Calculated energy above the bulk, mean nearest-neighbour distance and effective hole mass of sheets that contain aluminium

This table holds the energy above the bulk, mean nearest-neighbour distance and effective hole mass of 6 sheets that contain aluminium. All values were computed in GPAW 26.7.0 at the PBE+D3(BJ) level.

| crystal | form | energy above the bulk (J/m²) | mean nearest-neighbour distance (Å) | hole mass (mₑ) |
|---|---|---|---|---|
| AlInS3 | 3 layers | 0.3 | 2.3978 | 0.5 |
| AlGaIn2Te2Se2 | single layer | 0.3 | 2.5831 | 0.2 |
| Al2TeSe | 2 layers | 0.3 | 2.5497 | 0.2 |
| AlAgCl4 | 2 layers | 0.2 | 2.3876 | 2.3 |
| AlCl3 | 2 layers | 0.2 | 2.3321 | 1.9 |
| AlGaCl6 | 2 layers | 0.2 | 2.3418 | 2.1 |

The 3 crystals that contain chlorine have a mean effective hole mass of 2.1 mₑ, the others one of 0.3 mₑ. In most cases a crystal whose effective hole mass is larger than another's has an energy above the bulk that is lower.